## A table of crystals of space group P4/mmm that contain palladium and their density, density of states near the Fermi level and volume per atom

This table collects 6 crystals of space group P4/mmm that contain palladium together with their density, density of states near the Fermi level and volume per atom. The values come from calculations with AM05, run in SIESTA 5.4.2. You do not need a calculation for the mean atomic mass: it comes straight from the formula.

```
crystal   density (g/cm³)  DOS within 0.2 eV of the Fermi level (states/eV per atom)  mean atomic mass (u)  volume per atom (Å³)
Fe4Co3Pd              9.1                                                        0.7                 63.32                11.523
TiPd                  8.6                                                        1.2                 77.14                14.927
GaPd5P               10.4                                                        0.1                 90.40                14.443
CdPd                 11.0                                                        0.3                109.41                16.456
InAuPd2              13.4                                                        0.2                131.16                16.281
HgPd                 15.2                                                        0.3                153.50                16.800
```

The volume per atom runs from 11.523 Å³ for Fe4Co3Pd up to 16.800 Å³ for HgPd. There is a tendency here: a larger volume per atom usually goes along with a higher mean atomic mass. The trend is not followed by TiPd and GaPd5P. The volume per atom of TiPd is larger (14.927 Å³, against 14.443 Å³ for GaPd5P), while the mean atomic mass of TiPd, at 77.14 u, is lower than the 90.40 u of GaPd5P.